**How sheets that contain hafnium compare: ionisation energy and minimum direct gap**

The table lists 8 sheets that contain hafnium. For each one it gives the ionisation energy and minimum direct gap. All values were calculated with PBE in CP2K. Before these calculations, the structures had been relaxed with PBE+D3(BJ).

| crystal | form | ionisation energy (eV) | minimum direct gap (eV) |
|---|---|---|---|
| HfIN | 2 layers | 5.0 | 2.2 |
| HfPt2Se6 | 2 layers | 5.3 | 0.8 |
| HfSe2 | 4 layers | 5.5 | 1.5 |
| ZrHfSe4 | single layer | 5.6 | 0.4 |
| Hf3TiS8 | 2 layers | 6.3 | 0.7 |
| ZrHfS4 | single layer | 6.5 | 1.2 |
| HfS2 | 4 layers | 6.5 | 2.0 |
| HfSn2S6 | 2 layers | 6.8 | 1.4 |

The ionisation energy ranges from 5.0 eV for HfIN up to 6.8 eV for HfSn2S6. Does the ionisation energy follow the minimum direct gap here? Not in any clear way. On average, the ionisation energy is 6.5 eV for the 4 crystals that contain sulfur, and 5.3 eV for the others.